### Calculated mean nearest-neighbour distance, density and effective electron mass for crystals that contain antimony

Calculations with PBEsol in SIESTA provide the mean nearest-neighbour distance, density and effective electron mass of the 9 crystals that contain antimony compiled below.

| crystal | mean nearest-neighbour distance (Å) | density (g/cm³) | electron mass (mₑ) |
|---|---|---|---|
| Li16Sb2N8O (R-3) | 2.024 | 3.0 | 0.41 |
| LiSbO3 (R-3) | 2.030 | 5.1 | 0.41 |
| Al2Ga2SbAs2P (P2) | 2.460 | 4.3 | 0.08 |
| Mg2Ge2SbAs2P (C2) | 2.466 | 4.0 | 0.07 |
| AlGa3SbAs3 (Pm) | 2.490 | 4.9 | 0.03 |
| Al4SbAs3 (Amm2) | 2.501 | 3.8 | 0.13 |
| Zr4Co4BiSb3 (P-43m) | 2.611 | 8.8 | 1.68 |
| Li3Sb (Fm-3m) | 2.820 | 3.4 | 0.35 |
| NaSbTeSe (R3m) | 2.975 | 5.1 | 0.15 |

The smallest effective electron mass in the table is that of AlGa3SbAs3 (0.03 mₑ), and the largest effective electron mass is that of Zr4Co4BiSb3 (1.68 mₑ). The table reveals no consistent connection between density and effective electron mass. A mean effective electron mass of 0.08 mₑ is found for the 4 crystals that contain arsenic, against 0.60 mₑ for the rest.